### Sheets that contain tellurium: minimum direct gap and electron affinity

The table below lists the minimum direct gap and electron affinity of 8 sheets that contain tellurium, calculated at the LDA level with PySCF 2.15.1. Relaxed structures from rev-vdW-DF2 served as the starting point for these calculations.

```
crystal                        form  minimum direct gap (eV)  electron affinity (eV)
Sb4Te3Se3                  2 layers                     0.32                    4.68
PbBi2Te4               single layer                     1.21                    4.62
PbSb2Te4               single layer                     1.04                    4.61
GeSnBi4Te8                 2 layers                     0.56                    4.59
SnSb2Te4    turned 180°, Te over Te                     0.67                    4.54
GeSnSb4Te8             single layer                     0.78                    4.43
MoTe2          parallel, Te over Te                     1.10                    3.97
WTe2                       4 layers                     1.02                    3.83
```

PbBi2Te4 shows the largest minimum direct gap in the table, at 1.21 eV, whilst Sb4Te3Se3 shows the smallest, at 0.32 eV. The electron affinity and the minimum direct gap do not appear to be related in any consistent way here. PbSb2Te4 and GeSnBi4Te8 are almost level on electron affinity, at 4.61 eV and 4.59 eV, yet the minimum direct gap is 1.04 eV for the one and 0.56 eV for the other. Averaged over the 4 crystals that contain antimony, the minimum direct gap is 0.70 eV. For the others the mean is 0.97 eV.